Minimum direct gaps across crystals that contain silicon

Unnamed-code calculations with HSE06 gave the minimum direct gaps of the 17 crystals that contain silicon set out in the table. Before these calculations, all structures were relaxed with PBE. No calculation was needed for the mean atomic mass, which is fixed by the formula.

```
crystal            mean atomic mass (u)  minimum direct gap (eV)
Si5PbN8 (Pm)                      32.83                    2.922
LaScSi2O7 (C2)                    32.00                    6.600
Si3Ge3N8 (Cc)                     29.59                    4.671
ScInSi2O7 (C2)                    29.81                    5.243
SiGe11 (Cm)                       68.92                    0.589
TiSiO4 (Cmmm)                     23.32                    2.661
MgSiN2 (I-42d)                    20.10                    4.937
SiGe3 (P-4m2)                     61.49                    1.183
SiGe2Pb3C6 (P31m)                 72.25                    1.112
Si6SnC7 (R3m)                     26.52                    3.375
SiGe3 (R3m)                       61.49                    0.902
HfSi6C7 (R3m)                     30.79                    2.041
SiO2 (rutile)                     20.03                    7.090
Ru4SiGe3 (R3)                     81.28                    0.787
SiC (zinc blende)                 20.05                    5.699
Si6GeSn (P-42m)                   44.98                    0.671
ZrSi4C5 (R3m)                     26.36                    1.304
```

The minimum direct gap is largest for SiO2 (7.090 eV) and smallest for SiGe11 (0.589 eV). By and large, the minimum direct gap falls as the mean atomic mass rises. Crystals whose mean atomic mass is higher tend to have a minimum direct gap that is smaller. LaScSi2O7 goes against this: its mean atomic mass is higher than that of TiSiO4 (32.00 u against 23.32 u), yet its minimum direct gap is larger (6.600 eV against 2.661 eV).